For 7 crystals with the zinc-blende structure we calculated the minimum direct gaps with PBE0 in Quantum ESPRESSO 7.5, and the table collects the results. The geometry of each crystal comes from an earlier relaxation with PBEsol. The column with the mean atomic mass needs no calculation at all. You can read it off the formula.

| crystal | minimum direct gap (eV) | mean atomic mass (u) |
|---|---|---|
| BeS | 7.58 | 20.54 |
| ZnS | 4.07 | 48.72 |
| CdS | 2.70 | 72.23 |
| MgS | 5.24 | 28.18 |
| BN | 11.29 | 12.41 |
| BP | 5.03 | 20.89 |
| MgO | 5.90 | 20.15 |

If you sort by minimum direct gap, the mean atomic mass tends to drop as you go along. It is a tendency, not a strict rule. Not every pair fits. For BeS the minimum direct gap is 7.58 eV and for MgO it is 5.90 eV, so BeS is ahead there. Its mean atomic mass, however, is higher: 20.54 u for BeS, 20.15 u for MgO.